Crystals that contain iron: shear modulus, mean nearest-neighbour distance, bulk modulus and maximum zone-centre phonon frequency without LO shift

The table lists the shear modulus, mean nearest-neighbour distance, bulk modulus and maximum zone-centre phonon frequency without LO shift of 17 crystals that contain iron, all calculated with PET-OMat-S in UPET.

| crystal | structure | shear modulus (GPa) | mean nearest-neighbour distance (Å) | bulk modulus (GPa) | max. phonon at Γ, no LO shift (cm⁻¹) |
|---|---|---|---|---|---|
| MnFe2Pt3 | P4/mmm | 74 | 2.6945 | 187.50 | 241.1 |
| La2CrFeO6 | Fm-3m | 87 | 2.1316 | 49.99 | 633.6 |
| Fe3Co4Ni5 | Pmm2 | 89 | 2.4811 | 178.02 | 276.3 |
| FeMoB8 | C2/m | 199 | 1.8177 | 258.13 | 896.4 |
| FeCo4Ni3 | P3m1 | 84 | 2.4621 | 158.79 | 286.5 |
| MnFe2Ni7Pt2 | Pmmm | 93 | 2.5357 | 171.92 | 264.3 |
| FeMoBiP | Pm | 38 | 2.4489 | 98.40 | 377.3 |
| FeCo2Pd4 | R-3m | 68 | 2.6311 | 162.38 | 239.0 |
| Mn2Fe3Pd7 | Fmmm | 53 | 2.6846 | 134.74 | 225.7 |
| FeN | zinc blende | 57 | 1.8296 | 254.08 | 608.0 |
| Fe6SiGe | P4/mmm | 68 | 2.5274 | 163.75 | 325.4 |
| Fe6CoPt | R-3m | 80 | 2.4453 | 167.23 | 259.6 |
| FeNi2Au | Pmma | 55 | 2.4809 | 158.54 | 249.5 |
| Fe7Ni | C2/m | 75 | 2.4570 | 141.92 | 303.6 |
| Ga4FeAgSe8 | C2 | 18 | 2.4335 | 33.50 | 256.7 |
| Fe3Ni3C2 | C2 | 81 | 1.8939 | 215.55 | 635.0 |
| FeReB8 | C2/m | 188 | 1.7990 | 268.53 | 909.4 |

The largest mean nearest-neighbour distance belongs to MnFe2Pt3 (2.6945 Å) and the smallest to FeReB8 (1.7990 Å). The maximum zone-centre phonon frequency without LO shift and the mean nearest-neighbour distance largely run against each other: a higher maximum zone-centre phonon frequency without LO shift usually comes with a smaller mean nearest-neighbour distance. Not every pair fits, however. Compared with Ga4FeAgSe8, Fe6SiGe has the higher maximum zone-centre phonon frequency without LO shift, 325.4 cm⁻¹ against 256.7 cm⁻¹, and still its mean nearest-neighbour distance of 2.5274 Å is larger than the 2.4335 Å of Ga4FeAgSe8.